The static permittivity, electronic permittivity and density of 13 crystals of space group R3m that contain selenium were determined by r2SCAN calculations in the unnamed code and are presented below. Values of the mean atomic mass follow from the formula of each crystal and are not calculation results.

```
crystal	static relative permittivity	electronic relative permittivity	density (g/cm³)	mean atomic mass (u)
TaCu3Se3S	7	6.41	5.984	80.07
MgCdSe2	8	5.21	4.441	73.66
ZnSe	9	6.32	5.269	72.18
Zn3CdSe2S2	9	5.95	4.886	66.33
Na3TaSe3S	3	2.39	2.445	64.86
Zn3Cd2SeS4	9	5.65	4.646	62.82
Zn4CdSe2S3	9	5.83	4.755	62.81
Zn2SeS	9	5.87	4.751	60.45
Li3TaSe3S	4	3.15	3.256	58.84
ZnBeSe2	9	5.96	4.834	58.08
Na3SbSe3S	14	4.97	3.704	57.46
Na3SbSeS3	13	4.54	3.159	45.74
Mg2SeS	7	4.01	2.712	39.91
```

With some exceptions, the crystals with a higher density also show a higher electronic permittivity. A counterexample is given by Zn3CdSe2S2 and ZnBeSe2. With a density of 4.886 g/cm³, Zn3CdSe2S2 exceeds ZnBeSe2 (4.834 g/cm³) in this respect, but its electronic permittivity, 5.95, is lower than the 5.96 found for ZnBeSe2. Crystals that contain zinc, 6 in number, show a mean electronic permittivity of 5.93, whereas the others show a mean of 4.38. The highest electronic permittivity in the table, 6.41, belongs to TaCu3Se3S, and the lowest, 2.39, to Na3TaSe3S.